In the table, 8 crystals of space group Cmmm appear with their maximum zone-centre phonon frequency without LO shift and volume per atom. Each value was calculated with PET-OMat-S in UPET 0.3.1.

| crystal | max. phonon at Γ, no LO shift (cm⁻¹) | volume per atom (Å³) |
|---|---|---|
| Pb4TeSeS2 | 184 | 30.02 |
| ZnGa2As2 | 159 | 19.77 |
| TiAl2 | 346 | 15.93 |
| ZrVSi2 | 371 | 15.62 |
| HfVSi2 | 373 | 15.45 |
| Ti2Al6CuPt3 | 377 | 14.91 |
| TiVSi2 | 391 | 13.84 |
| HfV3O8 | 778 | 10.90 |

On the whole, the maximum zone-centre phonon frequency without LO shift was lower where the volume per atom was larger. For Pb4TeSeS2 compared with ZnGa2As2, the tendency was reversed. The volume per atom was 30.02 Å³ against 19.77 Å³, while the maximum zone-centre phonon frequency without LO shift was 184 cm⁻¹ against 159 cm⁻¹, so Pb4TeSeS2 had the larger volume per atom and still the higher maximum zone-centre phonon frequency without LO shift. At one end of the range stood HfV3O8, with a maximum zone-centre phonon frequency without LO shift of 778 cm⁻¹, the highest maximum zone-centre phonon frequency without LO shift in the table. At the other end stood ZnGa2As2, with 159 cm⁻¹. We split the table into the 4 crystals that contain vanadium and the others. The mean maximum zone-centre phonon frequency without LO shift was 478 cm⁻¹ for the first group and 266 cm⁻¹ for the second.